Results for crystals that contain lead: band gap, formation energy and maximum zone-centre phonon frequency without LO shift

In this table you will find 9 crystals that contain lead. I computed their band gap, formation energy and maximum zone-centre phonon frequency without LO shift with PBE, running Quantum ESPRESSO.

```
crystal    structure  band gap (eV)  formation energy (eV/atom)  max. phonon at Γ, no LO shift (cm⁻¹)
Ba2TiPbO6       P4mm           0.86                       -2.38                                 683.0
Ba2TiPbO6       Amm2           0.58                       -2.37                                 655.0
Ti2SnPbO6       P4mm           1.18                       -2.30                                 774.8
BaPbSO6        F-43m           0.00                       -1.02                                 725.3
RbPb2PBr2      P-6m2           0.29                       -0.82                                 201.1
MgPb2SeS2       Immm           0.57                       -0.77                                 206.1
Pb3SeS2       I4/mmm           0.44                       -0.55                                 177.4
SiPb3O         Pm-3m           0.00                       -0.03                                 105.4
SnPb            R-3m           0.00                        0.04                                  77.2
```

At one end of the range in maximum zone-centre phonon frequency without LO shift stands Ti2SnPbO6 with 774.8 cm⁻¹, at the other SnPb with 77.2 cm⁻¹. On the whole, crystals with a higher maximum zone-centre phonon frequency without LO shift have a lower formation energy, though the rule is not strict. Compare Ti2SnPbO6 and Ba2TiPbO6 (P4mm). The maximum zone-centre phonon frequency without LO shift is 774.8 cm⁻¹ for Ti2SnPbO6 and 683.0 cm⁻¹ for Ba2TiPbO6 (P4mm), the formation energy -2.30 eV/atom and -2.38 eV/atom. Here the crystal with the higher maximum zone-centre phonon frequency without LO shift has the higher formation energy, contrary to the trend. Likewise, BaPbSO6 has a higher maximum zone-centre phonon frequency without LO shift than Ba2TiPbO6 (Amm2), at 725.3 cm⁻¹ compared with 655.0 cm⁻¹, while its formation energy, -1.02 eV/atom, is higher than that of Ba2TiPbO6 (Amm2), which is -2.37 eV/atom.